The values in the table are the bulk modulus, longitudinal speed of sound, estimated Vickers hardness and elastic constant C44 of 10 crystals that contain indium, each calculated with MACE-MPA-0 in MACE.

<table>
<tr><th>crystal</th><th>structure</th><th>bulk modulus (GPa)</th><th>longitudinal speed of sound (km/s)</th><th>estimated Vickers hardness (GPa)</th><th>C44 (GPa)</th></tr>
<tr><td>GaIn2Sb2P</td><td>I-4m2</td><td>49.67</td><td>3.9</td><td>3.35</td><td>31.58</td></tr>
<tr><td>Al2InN3</td><td>P3m1</td><td>176.91</td><td>7.8</td><td>13.14</td><td>71.18</td></tr>
<tr><td>Al2In4PN5</td><td>P3m1</td><td>112.57</td><td>5.7</td><td>7.04</td><td>42.18</td></tr>
<tr><td>In5AsP3N</td><td>R3m</td><td>69.07</td><td>4.6</td><td>4.03</td><td>22.90</td></tr>
<tr><td>GaIn5SbAs5</td><td>P3m1</td><td>50.71</td><td>3.9</td><td>3.18</td><td>18.12</td></tr>
<tr><td>Al2InSb3</td><td>P3m1</td><td>46.44</td><td>4.0</td><td>3.25</td><td>18.66</td></tr>
<tr><td>InAlSb2</td><td>R3m</td><td>44.54</td><td>3.8</td><td>3.01</td><td>17.05</td></tr>
<tr><td>Al3InAs2N2</td><td>P3m1</td><td>90.40</td><td>5.4</td><td>4.43</td><td>30.09</td></tr>
<tr><td>GaIn4As2P3</td><td>R3m</td><td>60.35</td><td>4.4</td><td>3.87</td><td>22.44</td></tr>
<tr><td>AlIn2As2P</td><td>P3m1</td><td>62.11</td><td>4.6</td><td>3.90</td><td>22.13</td></tr>
</table>

Broadly, the crystals with the higher estimated Vickers hardnesses were also those with the higher elastic constants C44. A counterexample came from In5AsP3N and GaIn2Sb2P: with 4.03 GPa the estimated Vickers hardness of In5AsP3N was higher than the 3.35 GPa of GaIn2Sb2P, but its elastic constant C44 of 22.90 GPa was lower than 31.58 GPa. The highest elastic constant C44 belonged to Al2InN3 (71.18 GPa), the lowest to InAlSb2 (17.05 GPa). The 4 crystals that contain nitrogen had a mean elastic constant C44 of 41.59 GPa, the rest one of 21.66 GPa.